Table of crystals that contain gallium with their band gap and effective hole mass

The following table collects calculated band gap and effective hole mass for 11 crystals that contain gallium. We obtain them with PBE in Quantum ESPRESSO. The mean atomic mass in the table follows from the formula rather than from the calculations.

| crystal | band gap (eV) | mean atomic mass (u) | hole mass (mₑ) |
|---|---|---|---|
| GaAlN2 (P-4m2) | 2.7 | 31.2 | 0.50 |
| Al2Ga2SnO8 (C2/m) | 2.5 | 33.9 | 2.86 |
| Al5Ga2InN8 (P-42m) | 2.4 | 31.3 | 0.55 |
| ScAl2Ga2N5 (P-1) | 2.2 | 30.8 | 0.70 |
| AlGa4P5 (R3m) | 1.6 | 46.1 | 0.22 |
| Al2GaInP4 (P-4m2) | 1.6 | 45.3 | 0.26 |
| Al3Ga3AsP5 (P1) | 1.5 | 43.3 | 0.26 |
| Ga4InP5 (Imm2) | 1.2 | 54.9 | 0.20 |
| AlGa2InS6 (R3) | 0.8 | 47.4 | 0.64 |
| Al4GaInB2P8 (Pm) | 0.7 | 35.1 | 0.29 |
| Al2Ga5As5P2 (R3m) | 0.7 | 59.9 | 0.14 |

As a rule, the mean atomic mass is lower where the band gap is larger. The tendency does not hold for AlGa4P5 and Al4GaInB2P8. Although AlGa4P5 has a larger band gap (1.6 eV against 0.7 eV), its mean atomic mass is higher than that of Al4GaInB2P8 (46.1 u against 35.1 u).

Some of these crystals exist only on paper, and calculations like these cannot show whether all of them can be made.